**Computed surface energy and mean nearest-neighbour distance for films that contain palladium**

Below are surface energy and mean nearest-neighbour distance of 13 films that contain palladium, calculated with r2SCAN using the unnamed plane-wave code.

| crystal | crystal structure | film | surface energy (J/m²) | mean nearest-neighbour distance (Å) |
|---|---|---|---|---|
| PdPtGe2(100) | Pmn2_1 | 5.5 Å | 1.3 | 2.463 |
| Hf3CoPd2Ge3(010) | Amm2 | 17.7 Å | 2.1 | 2.565 |
| Ag2Pd7(11-20) | P-31m | 9.6 Å | 1.6 | 2.713 |
| Ta8Pd(100) | I4/mmm | 9.6 Å | 3.3 | 2.766 |
| AuPd(110) | P4/mmm | 10.0 Å | 1.5 | 2.816 |
| ThPdSn(110) | half-Heusler | 9.5 Å | 1.4 | 2.806 |
| PdPtSiGe(010) | Pmc2_1 | 18.3 Å | 1.6 | 2.445 |
| Pd3P(010) | Pnma | 11.1 Å | 1.3 | 2.311 |
| Ni4PdPt2(11-20) | R3m | 5.3 Å | 2.1 | 2.458 |
| Ba2PdO3(100) | Immm | 7.7 Å | 1.0 | 2.174 |
| ScInPdPt(110) | F-43m | 9.2 Å | 1.2 | 2.728 |
| Cu4Pd(010) | I4/m | 5.5 Å | 1.7 | 2.512 |
| Pd3Sn(311) | Cu3Au type | 4.8 Å | 1.4 | 2.651 |

Sorting by the surface energy does not sort the mean nearest-neighbour distance in any clear way. Ta8Pd(100) has the highest surface energy (3.3 J/m²), Ba2PdO3(100) the lowest (1.0 J/m²).